The table below lists the maximum atomic spin moment and density of states near the Fermi level of 19 films that contain nickel, calculated with PBEsol in GPAW 26.7.0.

```
crystal        crystal structure                     film  max. spin moment of an atom (μB)  DOS within 0.2 eV of the Fermi level (states/eV per atom)
FeNiF4(010)                 Cmmm                   10.1 Å                             3.786                                                      0.840
MnCoNiPd(110)               Pmm2                    4.2 Å                             3.593                                                      1.113
MnNi2Se3(001)                  –   8 Å, Ni at the surface                             3.482                                                      0.728
FeNiPt2(110)                   –   8 Å, Ni at the surface                             3.005                                                      0.859
FeNi3(100)                I4/mmm                    3.5 Å                             2.928                                                      1.206
ZnFeNi2(110)                Pmmm                    4.1 Å                             2.888                                                      0.503
Fe2CoNi(100)               I-4m2                    5.2 Å                             2.834                                                      1.100
Fe2NiRu(110)              P4/mmm                    8.4 Å                             2.667                                                      1.326
FeNi2Cu(001)                   –   9 Å, Cu at the surface                             2.494                                                      0.886
Co3NiPd2(100)                  –   8 Å, Ni at the surface                             2.011                                                      1.229
Co3Ni2(001)                 C2/m                   11.6 Å                             1.784                                                      1.182
Mg3Ni2O5(001)                  –  10 Å, Ni at the surface                             1.356                                                      0.262
Co2NiGe(110)             Heusler                    7.9 Å                             1.102                                                      1.192
NiPt(11-20)                 R-3m                    8.0 Å                             0.935                                                      1.659
Ni2Pd(010)                  Immm                    3.5 Å                             0.864                                                      1.738
Ni3Pd(010)                P2_1/m                    7.2 Å                             0.812                                                      1.700
CeNi2Ge2(100)             I4/mmm                    8.2 Å                             0.665                                                      1.619
Ni2CuPd(001)                   –   9 Å, Cu at the surface                             0.652                                                      1.455
NiAg(110)              CsCl type                   17.0 Å                             0.491                                                      1.342
```

As a rule, the larger the maximum atomic spin moment, the lower the density of states near the Fermi level, though not without exceptions. Not every pair follows this. For MnCoNiPd(110) and Mg3Ni2O5(001) the maximum atomic spin moment is 3.593 μB and 1.356 μB, and the density of states near the Fermi level is 1.113 states/eV per atom and 0.262 states/eV per atom, so MnCoNiPd(110) has the larger maximum atomic spin moment but the higher density of states near the Fermi level.

The 7 crystals that contain iron have a mean maximum atomic spin moment of 2.943 μB, the others one of 1.479 μB. Compare ZnFeNi2(110) and Fe2CoNi(100): the maximum atomic spin moment is almost equal (2.888 μB against 2.834 μB), while the density of states near the Fermi level is 0.503 states/eV per atom against 1.100 states/eV per atom.